## Mean nearest-neighbour distance and density of crystals that contain tantalum

For 12 crystals that contain tantalum, the mean nearest-neighbour distance and density listed here come from calculations with PET-OMAD-S, carried out in UPET. Unlike the other columns, the mean atomic mass needs no calculation of this kind, since it comes straight from the formula.

| crystal | mean atomic mass (u) | mean nearest-neighbour distance (Å) | density (g/cm³) |
|---|---|---|---|
| Ta3VO10 (Amm2) | 53.84 | 1.82 | 5.481 |
| RbLiTa2O6 (Pmm2) | 55.03 | 2.03 | 7.176 |
| YTaO4 (Pmn2_1) | 55.64 | 1.94 | 4.256 |
| TiTa2Nb2N5 (R3m) | 66.56 | 2.16 | 10.757 |
| TaAgO3 (R-3c) | 67.36 | 2.07 | 9.360 |
| TaVSiC (R3m) | 68.00 | 2.20 | 9.023 |
| Ta3WO8 (C2/m) | 71.22 | 2.00 | 10.290 |
| HfTaNb2C3 (R3m) | 83.04 | 2.21 | 10.900 |
| TaGaNi2 (Heusler) | 92.01 | 2.56 | 11.873 |
| TaNbTeC (Imm2) | 103.37 | 2.43 | 10.613 |
| TaV (P4/mmm) | 115.95 | 2.68 | 12.519 |
| Ta2N (R-3m) | 125.30 | 2.17 | 15.858 |

In most cases, the crystals with the higher mean atomic mass are also the ones with the larger mean nearest-neighbour distance. The comparison between Ta3WO8 and TiTa2Nb2N5 breaks the pattern. The mean atomic mass is 71.22 u for Ta3WO8 and 66.56 u for TiTa2Nb2N5, but the mean nearest-neighbour distance of Ta3WO8, 2.00 Å, is smaller than the 2.16 Å found for TiTa2Nb2N5. At one end of the range stands TaV, whose mean nearest-neighbour distance of 2.68 Å is the largest here. At the other end is Ta3VO10, with 1.82 Å.